### Comparison of volume per atom and electron mean free path at 300 K across crystals that contain copper

The table lists the volume per atom and electron mean free path at 300 K of 7 crystals that contain copper, calculated with PBEsol in the unnamed code.

| crystal | volume per atom (Å³) | electron mean free path at 300 K (nm) |
|---|---|---|
| NiCu3 (Cmmm) | 11.02 | 30.50 |
| AlCu7 (Fm-3m) | 11.66 | 24.32 |
| AlCu2Ru (F-43m) | 12.45 | 15.69 |
| CaCu2Si2 (I4/mmm) | 15.74 | 14.87 |
| InCuAu2 (P4/mmm) | 16.59 | 9.03 |
| Hf2AlCu (P4/mmm) | 17.15 | 5.17 |
| SrZnCuGe2 (I-4m2) | 18.68 | 12.06 |

NiCu3 shows the longest electron mean free path at 300 K of the set, 30.50 nm, and Hf2AlCu the shortest, 5.17 nm. Where the volume per atom is larger, the electron mean free path at 300 K is mostly shorter. An exception is SrZnCuGe2. With a larger volume per atom than InCuAu2 (18.68 Å³ and 16.59 Å³), it has the longer electron mean free path at 300 K (12.06 nm and 9.03 nm).